**Point defects in crystals that contain iron: calculated density of states near the Fermi level, maximum atomic spin moment and distance to the site's neighbours**

The table lists the density of states near the Fermi level, maximum atomic spin moment and distance to the site's neighbours of 8 point defects in crystals that contain iron, calculated with PBEsol in the unnamed plane-wave code.

```
crystal,crystal structure,defect,DOS within 0.4 eV of the Fermi level (states/eV per atom),max. spin moment of an atom (μB),mean distance to neighbours (Å)
MnAl2FeRh4,P4/mmm,"Mg-doped, cell of 32 atoms",0.5,3.60,2.62
Fe11Si5,Pm-3m,5% Sb,0.8,2.62,2.50
FeNi,R-3m,"Al-doped, cell of 32 atoms",1.1,2.41,2.51
FeCoB,Ima2,25% C,0.8,1.83,2.09
Fe2B,I4/mcm,6.25% Ga,0.9,1.79,2.27
FeNi3,Cu3Au type,"Mg-doped, cell of 32 atoms",0.9,2.88,2.53
FeCoPt2,P4/mmm,"Cu-doped, cell of 32 atoms",0.9,3.00,2.67
MnFeCo2Ni4,Pmm2,25% Cu,1.0,3.00,2.49
```

As a tendency, the maximum atomic spin moment grows with the distance to the site's neighbours across these crystals. Against this tendency, Al-doped FeNi combines a larger distance to the site's neighbours than MnFeCo2Ni4 with 25% Cu (2.51 Å against 2.49 Å) with a maximum atomic spin moment that is smaller (2.41 μB against 3.00 μB). The maximum atomic spin moment ranges from 1.79 μB for Fe2B with 6.25% Ga to 3.60 μB for Mg-doped MnAl2FeRh4.